# Calculated change in volume per atom and distance to the site's neighbours of point defects in crystals that contain copper

This table presents the change in volume per atom and distance to the site's neighbours of 10 point defects in crystals that contain copper. The values were computed with PET-OMat-S using UPET 0.3.1.

| crystal | crystal structure | defect | change in volume (%) | mean distance to neighbours (Å) |
|---|---|---|---|---|
| SrCu2O3 | Cmmm | 8.33% N | 0.033 | 1.90 |
| InCuO2 | P6_3/mmc | Pd-doped, cell of 32 atoms | 0.389 | 2.01 |
| Cu2Se | Cmcm | 6.25% As | -0.116 | 2.35 |
| ScCuTeS | Pmm2 | Zr-doped, cell of 32 atoms | 0.186 | 2.44 |
| InCuSe2 | I-42d | 25% Ti | -2.130 | 2.49 |
| CuBr | zinc blende | Mn-doped, cell of 32 atoms | 1.622 | 2.53 |
| ZnCdCu4Sn2S8 | P-42m | Bi-doped, cell of 32 atoms | 1.624 | 2.67 |
| Al5CuMo2 | P4/mmm | 25% V | -0.763 | 2.69 |
| MgCu4Sn | F-43m | Zn-doped, cell of 24 atoms | -1.606 | 2.91 |
| NiCu3Ag2Sn2 | Amm2 | 12.5% Bi | 2.234 | 2.97 |

- The extremes of the distance to the site's neighbours in this set are NiCu3Ag2Sn2 with 12.5% Bi, at 2.97 Å, and SrCu2O3 with 8.33% N, at 1.90 Å, the former being the largest and the latter the smallest.
- In these data the distance to the site's neighbours shows no consistent dependence on the change in volume per atom.
- Averaged over the 3 crystals that contain tin, the distance to the site's neighbours is 2.85 Å. For the remaining crystals the average is 2.34 Å.